This page collects 10 point defects in crystals that contain gallium together with their change in volume per atom, distance to the site's neighbours and substitution energy, which we calculated with r2SCAN using VASP.

```
crystal,crystal structure,defect,change in volume (%),mean distance to neighbours (Å),substitution energy (eV)
AlGaAsP,R3m,"In-doped, cell of 28 atoms",1.6,2.56,0.8
GaHO2,Pmn2_1,"Sn-doped, cell of 32 atoms",5.6,2.17,3.1
AlGa3Sb4,P3m1,"Se-doped, cell of 32 atoms",-0.3,2.63,0.1
Ti3Ga,P6_3/mmc,"Al-doped, cell of 24 atoms",0.4,2.83,0.2
GaN,zinc blende,"Cd-doped, cell of 32 atoms",2.2,2.18,4.0
Al6GaSbP6,R3m,"Hg-doped, cell of 42 atoms",0.3,2.64,1.2
AlGa5As2N4,P3m1,"O-doped, cell of 36 atoms",1.1,2.12,-1.2
Be2AlGaIr4,R-3m,"Si-doped, cell of 32 atoms",-0.5,2.48,-0.1
Ga2Au,antifluorite,"Sn-doped, cell of 24 atoms",1.9,2.73,0.3
GaInN2,I-42d,"Cd-doped, cell of 32 atoms",2.0,2.21,3.7
```

There is a general tendency for the substitution energy to be higher in crystals whose change in volume per atom is larger, with some exceptions. O-doped AlGa5As2N4 and Se-doped AlGa3Sb4 break the pattern: O-doped AlGa5As2N4 has the larger change in volume per atom of the two (1.1 % versus −0.3 %), and still its substitution energy (−1.2 eV) is lower than that of Se-doped AlGa3Sb4 (0.1 eV). Of all the crystals in the table, Cd-doped GaN has the highest substitution energy at 4.0 eV, while O-doped AlGa5As2N4 has the lowest at −1.2 eV. Each defect is neutral, and its energy is computed for atoms exchanged with the pure elements.